Computed bulk modulus, longitudinal speed of sound, shear modulus and Debye temperature of crystals of space group P2_1/m

Listed here are 10 crystals of space group P2_1/m with their bulk modulus, longitudinal speed of sound, shear modulus and Debye temperature. These are calculated values, obtained with PET-OMat-S in UPET, not measurements.

```
crystal	bulk modulus (GPa)	longitudinal speed of sound (km/s)	shear modulus (GPa)	elastic Debye temperature (K)
Cu3Ag3Sn2	84.44	3.5	21.8	201.71
Rb2Li2SeS	21.83	3.6	14.5	238.65
Ti2Ni2PtSi	170.15	5.2	47.0	325.27
Ag3SiP7	68.92	5.0	33.7	340.10
ZrHfNiP	156.03	5.5	87.8	404.95
Co2NiIr	201.68	5.2	108.7	422.12
Hf2VN3	247.21	6.1	133.2	510.28
Nb2CrMoN2	271.72	7.4	138.3	590.20
Zr3CN2	230.36	7.8	145.2	649.92
MnCoB2	257.72	8.1	150.8	766.54
```

The highest shear modulus in the table belongs to MnCoB2 (150.8 GPa). The lowest shear modulus belongs to Rb2Li2SeS (14.5 GPa). The shear modulus and the Debye temperature tend to go together here. Where the shear modulus is higher, the Debye temperature is mostly higher as well. Cu3Ag3Sn2 and Rb2Li2SeS show an exception. The shear modulus is higher for Cu3Ag3Sn2 (21.8 GPa, against 14.5 GPa for Rb2Li2SeS), yet the Debye temperature of Cu3Ag3Sn2 is lower: 201.71 K against 238.65 K. Of the crystals listed, 3 contain nitrogen. Their mean shear modulus is 138.9 GPa, while that of the others is 66.3 GPa.